### Maximum lasting d-shell moment and band gap across crystals of space group Fm-3m

w2dynamics calculations with PBEsol+DMFT gave the maximum lasting d-shell moment and band gap of the 9 crystals of space group Fm-3m set out in the table. These runs used structures relaxed previously with r2SCAN. The calculations assume a paramagnet at 600 K.

| crystal | max. lasting moment of a d shell (μB) | band gap (eV) |
|---|---|---|
| Ba2TaFeO6 | 4.72 | 3.48 |
| HfTiF6 | 1.97 | 2.55 |
| Ba2NbFeO6 | 4.70 | 2.50 |
| HfTiCl6 | 1.92 | 1.20 |
| HfTiBr6 | 1.93 | 0.93 |
| Ba2HfNbO6 | 0.39 | 0.00 |
| Ba2TiMoO6 | 1.36 | 0.00 |
| Mn3Sn | 3.67 | 0.00 |
| TiW3 | 0.12 | 0.00 |

With just one element replaced by the next in its group, the band gap goes down step by step: HfTiF6 2.55 eV, HfTiCl6 1.20 eV, HfTiBr6 0.93 eV. There is a general tendency in the table for a larger band gap to go with a larger maximum lasting d-shell moment, although it does not hold for every pair. It does not hold for HfTiCl6 against Mn3Sn: band gap 1.20 eV against 0.00 eV, but maximum lasting d-shell moment 1.92 μB against 3.67 μB, so the maximum lasting d-shell moment of HfTiCl6 is smaller.